On the surface energy and band gap of films that contain boron

In this table you will find 10 films that contain boron. I computed their surface energy and band gap with HSE06, running VASP.

```
crystal        crystal structure    film  surface energy (J/m²)  band gap (eV)
AlBN2(11-20)                 R3m   5.7 Å                  0.803           3.92
GaBN2(11-20)                P3m1   5.7 Å                  0.110           3.16
AlBPN(11-20)                P3m1   6.3 Å                  1.386           2.76
InAg2BS4(100)                I-4  13.9 Å                  0.591           2.33
CuBSe2(110)                I-42d   9.3 Å                  0.250           2.22
SrB2C2(100)               I4/mcm  10.8 Å                  1.961           1.82
AlCu2BS4(100)                I-4  10.1 Å                  1.088           1.80
ScBN2(11-20)                P3m1   9.1 Å                 -2.167           1.77
Mg3BN3(110)               P4/mmm  10.9 Å                  0.757           1.50
Al2BAs3(010)                Imm2  22.8 Å                  1.042           1.30
```

In this set, the band gap and the surface energy appear to vary independently of each other. With 1.80 eV and 1.77 eV, AlCu2BS4(100) and ScBN2(11-20) are almost equal in band gap. Their surface energy, however, is 1.088 J/m² and -2.167 J/m².